Table of mean nearest-neighbour distance and minimum direct gap for crystals of space group P3m1

The mean nearest-neighbour distance and minimum direct gap given here for 8 crystals of space group P3m1 are results of rev-vdW-DF2 calculations run in VASP.

```
crystal      mean nearest-neighbour distance (Å)  minimum direct gap (eV)
PbBi2Sb2Te7                                 3.11                     0.20
Al3B3PN5                                    1.72                     0.36
InGe2SbSe5                                  2.78                     0.52
AlGaB2N4                                    1.69                     0.79
AlGa4InN6                                   1.96                     0.86
PtSnS4                                      2.49                     1.40
WMoSe2S2                                    2.46                     1.42
ZrSnS4                                      2.58                     1.48
```

Among these crystals, the mean nearest-neighbour distance is largest for PbBi2Sb2Te7 (3.11 Å) and smallest for AlGaB2N4 (1.69 Å). The mean nearest-neighbour distance and the minimum direct gap appear unrelated across these crystals.